**The electron affinity, ionisation energy and minimum direct gap of films with (001) faces from calculation**

The 9 films with (001) faces in the table were treated with WC in SIESTA, and their electron affinity, ionisation energy and minimum direct gap are given as calculated.

| crystal | crystal structure | film | electron affinity (eV) | ionisation energy (eV) | minimum direct gap (eV) |
|---|---|---|---|---|---|
| PbTe(001) | rock salt | 16.1 Å | 3.809 | 4.7 | 0.8 |
| CdSb(001) | Pbca | 8.5 Å | 3.807 | 4.4 | 0.8 |
| CO2(001) | P4_12_12 | 7.1 Å | 3.722 | 8.8 | 5.3 |
| Si(001) | diamond | 6.8 Å, H-capped | 3.661 | 5.2 | 1.6 |
| Ta3N5(001) | Cmcm | 10.2 Å | 3.477 | 4.6 | 1.3 |
| PbS(001) | rock salt | 12.0 Å | 3.292 | 4.5 | 1.2 |
| Mg3Ge2O5(001) | – | 10 Å, Ge at the surface | 3.026 | 5.0 | 2.6 |
| LiAlO2(001) | P4_12_12 | 4.7 Å | 2.648 | 6.1 | 3.5 |
| MgO(001) | – | 10 Å, Mg at the surface | 1.116 | 5.1 | 4.0 |

Of the crystals listed, 4 contain oxygen. Their minimum direct gap averages 3.9 eV, that of the others 1.1 eV. Crystals with a higher ionisation energy tend to have a larger minimum direct gap as well. PbTe(001) is an exception: its ionisation energy is higher than that of PbS(001) (4.7 eV against 4.5 eV), yet its minimum direct gap is smaller (0.8 eV against 1.2 eV).